### Calculated values for crystals that contain molybdenum: density and volume per atom

Collected below are the density and volume per atom of 10 crystals that contain molybdenum, obtained from PET-OMAD-S+D3(BJ) calculations carried out with UPET 0.3.1. As for the mean atomic mass, it follows from the formula alone and is not a product of the calculations.

```
crystal,structure,density (g/cm³),mean atomic mass (u),volume per atom (Å³)
Mo2Te3Se,P3m1,8.3,109,21.75
W3MoSe8,Pmm2,9.4,107,18.79
WMoSe4,Pmma,8.8,99,18.74
W3MoSe5S3,Cm,8.8,95,17.93
W2MoS6,Cm,7.4,73,16.36
MoSeS,P3m1,6.6,69,17.43
W3MoO8,P-6m2,9.5,65,11.32
Sr2ZnMoO6,Fm-3m,5.9,43,12.09
ZrMoTeO8,P3m1,4.0,40,16.55
MoO3,Ama2,3.9,36,15.28
```

The table shows a general tendency for the mean atomic mass to rise with the volume per atom, even if individual crystals depart from it. A comparison of ZrMoTeO8 with W3MoO8 runs the other way. With 16.55 Å³ against 11.32 Å³, the volume per atom of ZrMoTeO8 is larger, while its mean atomic mass, 40 u against 65 u, is lower. Averaged over the 4 crystals that contain oxygen, the volume per atom is 13.81 Å³, whereas the others average 18.50 Å³. Between W2MoS6 and ZrMoTeO8, the volume per atom hardly differs (16.36 Å³ compared with 16.55 Å³), while the mean atomic mass differs markedly (73 u compared with 40 u).